The table lists defect formation energy and maximum shift of a host atom for 6 oxygen interstitials in crystals that contain phosphorus. All values were calculated with PBEsol in VASP.

| crystal | crystal structure | defect | defect formation energy (eV) | max. shift of a host atom (Å) |
|---|---|---|---|---|
| Al3In2Sb3P2 | R3m | O interstitial, cell of 31 atoms | -3.07 | 0.48 |
| NbP | WC type | O interstitial, cell of 37 atoms | -1.77 | 0.11 |
| Ga2InP3 | P3m1 | O interstitial, cell of 25 atoms | -1.58 | 0.47 |
| GaIn3P4 | P-43m | O interstitial, cell of 33 atoms | -1.57 | 0.48 |
| B3P2N | Imm2 | O interstitial, cell of 31 atoms | 0.47 | 0.56 |
| Al2AsPO8 | I-4 | O interstitial, cell of 25 atoms | 1.74 | 1.26 |

The O interstitial in Al2AsPO8 and the O interstitial in NbP mark the two ends of the maximum shift of a host atom range. The value is 1.26 Å for the O interstitial in Al2AsPO8 and 0.11 Å for the O interstitial in NbP. Crystals with a larger maximum shift of a host atom mostly have a higher defect formation energy as well. An exception: the O interstitial in Al3In2Sb3P2 has a larger maximum shift of a host atom than the O interstitial in Ga2InP3 (0.48 Å against 0.47 Å), yet its defect formation energy of -3.07 eV is lower than the -1.58 eV of the O interstitial in Ga2InP3. Only neutral defects are considered. The reference for exchanged atoms is the pure elements.